# Minimum direct gaps of crystals of three elements

Using GPAW with rSCAN, the minimum direct gaps were calculated for 15 crystals of three elements. The table shows the results. The crystal structures were relaxed beforehand with PBE, a different method from the one used for these values. Mean atomic masses come straight from the formula, not from the calculations.

```
crystal,structure,minimum direct gap (eV),mean atomic mass (u)
LiMgP,P4/nmm,2.17,20.7
Ba2MgBr6,P-3m1,3.87,86.5
ScAuF4,R-3m,1.11,53.0
Li8PbO6,R-3,2.91,23.9
BaHCl,P4/nmm,3.81,57.9
MgZnO2,P3m1,1.98,30.4
ZrHf3O8,C222,4.80,62.9
Ga3AlAs4,P3m1,0.85,67.0
ZnHgS2,P3m1,0.80,82.5
LiBeP,P4/nmm,1.97,15.6
SiGeC14,Imm2,1.77,16.8
GeSe4C,Cc,1.44,66.8
Sc2AlN3,P-3m1,2.30,26.5
GaIn3O6,R3,1.80,51.0
LiScF4,R-3m,6.47,21.3
```

For these crystals, the mean atomic mass does not follow the minimum direct gap in any clear way. SiGeC14 and GaIn3O6 have nearly the same minimum direct gap (1.77 eV and 1.80 eV), but clearly different values of mean atomic mass: 16.8 u and 51.0 u.